Below are 12 point defects in crystals that contain silicon with their maximum shift of a host atom and gap between filled and empty levels. We computed them with PBE, using VASP 6.6.1.

```
crystal,crystal structure,defect,max. shift of a host atom (Å),gap between filled and empty levels (eV)
Si3Ge3N8,P-6,"H interstitial, cell of 29 atoms",0.60,0.00
Si7Sn,P-43m,"Si vacancy (next to 3 Si and 1 Sn), cell of 31 atoms",1.24,0.00
TiSiC2,P6_3mc,"Ti vacancy, cell of 31 atoms",0.20,0.00
SiGe,R3m,"Ge vacancy (site 1 of 4), cell of 31 atoms",0.29,0.00
Si,R-3,"Si vacancy (site 2 of 2), cell of 31 atoms",1.15,0.00
Si5Sn3,P-43m,"Si vacancy (next to 1 Si and 3 Sn), cell of 31 atoms",0.31,0.00
Si9Sn,R3m,"Sn-on-Si antisite (site 6 of 9), cell of 30 atoms",0.18,0.00
SiGeSn2,R3m,"Si-on-Ge antisite, cell of 28 atoms",0.04,0.00
HfSiGe2Sn4O16,Fmmm,"Sn vacancy (site 1 of 2), cell of 23 atoms",0.26,0.00
Si5Ge3,R3m,"O interstitial, cell of 33 atoms",0.45,0.56
Si2GeSnO8,Cmm2,"Sn-on-Si antisite (site 2 of 2), cell of 24 atoms",0.22,2.32
SiS2,I-42d,"S vacancy, cell of 23 atoms",0.52,2.66
```

Of all crystals here, the Si vacancy in Si7Sn has the largest maximum shift of a host atom (1.24 Å) and the Si-on-Ge antisite in SiGeSn2 the smallest maximum shift of a host atom (0.04 Å). We see no clear link between the gap between filled and empty levels and the maximum shift of a host atom here.